# Computed defect formation energy, maximum shift of a host atom and outward shift of the neighbours of tin vacancies

Here 19 tin vacancies appear with their defect formation energy, maximum shift of a host atom and outward shift of the neighbours, each computed with MACE-MPA-0+D3(BJ) using MACE 0.3.16.

```json
[
  {"crystal": "SnSe2", "crystal structure": "–", "defect": "Sn vacancy, sheet, cell of 35 atoms", "defect formation energy (eV)": 2.5, "max. shift of a host atom (Å)": 1.2, "mean outward shift of neighbours (Å)": -0.3},
  {"crystal": "Ba2TiSnO6", "crystal structure": "Fm-3m", "defect": "Sn vacancy, cell of 39 atoms", "defect formation energy (eV)": 9.7, "max. shift of a host atom (Å)": 0.1, "mean outward shift of neighbours (Å)": 0.1},
  {"crystal": "SnSiO4", "crystal structure": "Cmmm", "defect": "Sn vacancy, cell of 23 atoms", "defect formation energy (eV)": 9.0, "max. shift of a host atom (Å)": 0.4, "mean outward shift of neighbours (Å)": 0.1},
  {"crystal": "PtSnSe2S2", "crystal structure": "P2/m", "defect": "Sn vacancy, cell of 23 atoms", "defect formation energy (eV)": 3.6, "max. shift of a host atom (Å)": 0.4, "mean outward shift of neighbours (Å)": 0.0},
  {"crystal": "SnO2", "crystal structure": "P4_2/mnm", "defect": "Sn vacancy, cell of 23 atoms", "defect formation energy (eV)": 6.5, "max. shift of a host atom (Å)": 0.1, "mean outward shift of neighbours (Å)": 0.1},
  {"crystal": "HfSn3O8", "crystal structure": "Cmmm", "defect": "Sn vacancy (site 2 of 2), cell of 23 atoms", "defect formation energy (eV)": 12.0, "max. shift of a host atom (Å)": 0.1, "mean outward shift of neighbours (Å)": 0.1},
  {"crystal": "Sn2I3Br", "crystal structure": "P3m1", "defect": "Sn vacancy (next to 6 I), cell of 23 atoms", "defect formation energy (eV)": 2.0, "max. shift of a host atom (Å)": 0.2, "mean outward shift of neighbours (Å)": -0.1},
  {"crystal": "TiSnS4", "crystal structure": "Imma", "defect": "Sn vacancy, cell of 35 atoms", "defect formation energy (eV)": 4.1, "max. shift of a host atom (Å)": 0.9, "mean outward shift of neighbours (Å)": 0.3},
  {"crystal": "Sn2Se3S", "crystal structure": "P3m1", "defect": "Sn vacancy (next to 6 Se), cell of 23 atoms", "defect formation energy (eV)": 2.9, "max. shift of a host atom (Å)": 1.0, "mean outward shift of neighbours (Å)": 0.0},
  {"crystal": "HfGeSn2O8", "crystal structure": "Pm", "defect": "Sn vacancy (site 1 of 2), cell of 23 atoms", "defect formation energy (eV)": 11.7, "max. shift of a host atom (Å)": 0.2, "mean outward shift of neighbours (Å)": 0.1},
  {"crystal": "MgZnSn2O6", "crystal structure": "R3", "defect": "Sn vacancy (site 2 of 2), cell of 39 atoms", "defect formation energy (eV)": 10.3, "max. shift of a host atom (Å)": 0.3, "mean outward shift of neighbours (Å)": 0.2},
  {"crystal": "Si2SnC3", "crystal structure": "P3m1", "defect": "Sn vacancy, cell of 23 atoms", "defect formation energy (eV)": 3.5, "max. shift of a host atom (Å)": 0.1, "mean outward shift of neighbours (Å)": -0.1},
  {"crystal": "GeSnO4", "crystal structure": "Pmn2_1", "defect": "Sn vacancy, cell of 23 atoms", "defect formation energy (eV)": 11.3, "max. shift of a host atom (Å)": 0.2, "mean outward shift of neighbours (Å)": 0.1},
  {"crystal": "SiSnC2", "crystal structure": "P3m1", "defect": "Sn vacancy (site 1 of 3), cell of 35 atoms", "defect formation energy (eV)": 4.1, "max. shift of a host atom (Å)": 0.2, "mean outward shift of neighbours (Å)": 0.1},
  {"crystal": "ZrPdSn", "crystal structure": "half-Heusler", "defect": "Sn vacancy, cell of 23 atoms", "defect formation energy (eV)": 4.3, "max. shift of a host atom (Å)": 0.0, "mean outward shift of neighbours (Å)": 0.0},
  {"crystal": "Zn2SnO4", "crystal structure": "spinel", "defect": "Sn vacancy, cell of 27 atoms", "defect formation energy (eV)": 8.9, "max. shift of a host atom (Å)": 0.2, "mean outward shift of neighbours (Å)": 0.2},
  {"crystal": "TiPtSn", "crystal structure": "half-Heusler", "defect": "Sn vacancy, cell of 23 atoms", "defect formation energy (eV)": 4.0, "max. shift of a host atom (Å)": 0.0, "mean outward shift of neighbours (Å)": 0.0},
  {"crystal": "Cd2SnO4", "crystal structure": "spinel", "defect": "Sn vacancy, cell of 27 atoms", "defect formation energy (eV)": 9.7, "max. shift of a host atom (Å)": 0.2, "mean outward shift of neighbours (Å)": 0.2},
  {"crystal": "HfPtSnSe6", "crystal structure": "P3m1", "defect": "Sn vacancy, cell of 35 atoms", "defect formation energy (eV)": 3.7, "max. shift of a host atom (Å)": 0.6, "mean outward shift of neighbours (Å)": -0.2}
]
```

The Sn vacancy in HfSn3O8 has the highest defect formation energy in the table, 12.0 eV, and the Sn vacancy in Sn2I3Br the lowest, 2.0 eV. A higher defect formation energy tends to go with a larger outward shift of the neighbours. Compare the Sn vacancy in HfSn3O8 with the Sn vacancy in TiSnS4: the Sn vacancy in HfSn3O8 has the higher defect formation energy (12.0 eV versus 4.1 eV) but the smaller outward shift of the neighbours (0.1 Å versus 0.3 Å). Likewise, the Sn vacancy in HfGeSn2O8 shows a higher defect formation energy than the Sn vacancy in Zn2SnO4 (11.7 eV versus 8.9 eV) and still has an outward shift of the neighbours (0.1 Å) that is smaller than that of the Sn vacancy in Zn2SnO4 (0.2 Å). Crystals that contain oxygen (9 of them) reach a mean defect formation energy of 9.9 eV, against 3.5 eV for the rest. We treat the defects as neutral and take the pure elements as the source and sink of exchanged atoms.